A table of substitution energy, change in volume per atom and distance to the site's neighbours for point defects in crystals that contain gallium

We start with 13 point defects in crystals that contain gallium. Their substitution energy, change in volume per atom and distance to the site's neighbours were calculated with SevenNet-0 in SevenNet, and the table shows the results.

| crystal | crystal structure | defect | substitution energy (eV) | change in volume (%) | mean distance to neighbours (Å) |
|---|---|---|---|---|---|
| Ga3InCd2O8 | R-3m | Cl-doped, cell of 28 atoms | 2.0 | 4.28 | 2.56 |
| Al3Ga2 | C2/m | Zn-doped, cell of 30 atoms | 0.0 | -0.37 | 2.89 |
| SrLaGaO4 | I4mm | Si-doped, cell of 35 atoms | -1.7 | -1.59 | 1.83 |
| AlGaAg2Se4 | I-4 | Ge-doped, cell of 32 atoms | 1.1 | 0.54 | 2.49 |
| Sc3GaN4 | Pmm2 | Si-doped, cell of 32 atoms | -1.3 | -1.29 | 2.02 |
| LiGaTe2 | I-42d | Cd-doped, cell of 40 atoms | 0.2 | 0.70 | 2.84 |
| Ga4InSb5 | Cm | Al-doped, cell of 30 atoms | -0.1 | 0.03 | 2.70 |
| GaIn5N6 | Pmm2 | Se-doped, cell of 24 atoms | 0.3 | 5.27 | 2.61 |
| AlGa3O6 | R3 | Sn-doped, cell of 40 atoms | 1.7 | 1.94 | 2.10 |
| AlGa3Sb4 | Amm2 | Sn-doped, cell of 32 atoms | 0.4 | -0.03 | 2.66 |
| Ga2SeS2 | I4_1md | Sn-doped, cell of 30 atoms | 0.9 | 1.56 | 2.55 |
| AlGa2As3 | P6_3mc | Zn-doped, cell of 36 atoms | 0.2 | 0.01 | 2.49 |
| Al3GaIn2N6 | Cm | Zn-doped, cell of 36 atoms | 0.2 | -1.00 | 2.07 |

A higher substitution energy and a larger change in volume per atom tend to go together in these crystals, even if not every crystal fits the pattern. Look at Ge-doped AlGaAg2Se4 and Se-doped GaIn5N6 to see that the rule is not strict: Ge-doped AlGaAg2Se4 has a higher substitution energy (1.1 eV against 0.3 eV), but a smaller change in volume per atom (0.54 % against 5.27 %). The substitution energy ranges from -1.7 eV for Si-doped SrLaGaO4 up to 2.0 eV for Cl-doped Ga3InCd2O8. Two conventions apply to the defects: they are neutral, and their energies are for atoms exchanged with the pure elements.